Calculated values of the effective hole masses follow for 6 crystals that contain sulfur. The method is PBEsol+D3, and the program is SIESTA 5.4.2. The crystal structures had been relaxed with PBE+D3(BJ) beforehand. Unlike the other columns, the mean atomic mass is fixed by the chemical formula.

<table>
<tr><th>crystal</th><th>mean atomic mass (u)</th><th>hole mass (mₑ)</th></tr>
<tr><td>Al2Tl2Se3S (P3m1)</td><td>91.5</td><td>0.190</td></tr>
<tr><td>In2SeS (P-3m1)</td><td>85.2</td><td>0.160</td></tr>
<tr><td>Se8S (P1)</td><td>73.8</td><td>0.241</td></tr>
<tr><td>GaIn3S4 (P3m1)</td><td>67.8</td><td>0.271</td></tr>
<tr><td>Ga4Se3S (P-6m2)</td><td>68.5</td><td>0.240</td></tr>
<tr><td>Sn3Se2S4 (P-1)</td><td>71.4</td><td>0.671</td></tr>
</table>

Highest value of effective hole mass: Sn3Se2S4, 0.671 mₑ. Lowest value: In2SeS, 0.160 mₑ. In most cases, a crystal whose effective hole mass is larger has a lower mean atomic mass. Compare Al2Tl2Se3S with In2SeS: the effective hole mass is 0.190 mₑ and 0.160 mₑ, so Al2Tl2Se3S has the larger effective hole mass. The mean atomic mass of Al2Tl2Se3S (91.5 u) is nevertheless higher than that of In2SeS (85.2 u).